### Results for crystals of space group C2/m: densities of states near the Fermi level

In this table you will find 8 crystals of space group C2/m. I computed their densities of states near the Fermi level with LDA, running CP2K. I should add that the structures themselves were relaxed earlier with rev-vdW-DF2, not with the method used for these values. Unlike the other values, the mean atomic mass follows from the chemical formula and not from the calculations.

| crystal | DOS within 0.2 eV of the Fermi level (states/eV per atom) | mean atomic mass (u) |
|---|---|---|
| ScBN2 | 0.131 | 21 |
| Cd2TeSe | 0.250 | 108 |
| MnGeO2 | 0.230 | 40 |
| Zn2TeSe | 0.276 | 84 |
| Hg2TeSe | 0.456 | 152 |
| MnPSe3 | 0.364 | 65 |
| CrPTe3 | 0.338 | 93 |
| BSbN2 | 0.146 | 40 |

At one end of the range in density of states near the Fermi level stands Hg2TeSe with 0.456 states/eV per atom, at the other ScBN2 with 0.131 states/eV per atom. Broadly, I see mean atomic mass and density of states near the Fermi level rising and falling together here, in the sense that a higher mean atomic mass tends to come with a higher density of states near the Fermi level. I would point to Cd2TeSe and MnPSe3 as a case that goes against this. Although Cd2TeSe has the higher mean atomic mass (108 u, compared with 65 u), its density of states near the Fermi level (0.250 states/eV per atom) is lower than that of MnPSe3 (0.364 states/eV per atom). The mean density of states near the Fermi level is 0.337 states/eV per atom for the 4 crystals that contain selenium and 0.211 states/eV per atom for all others.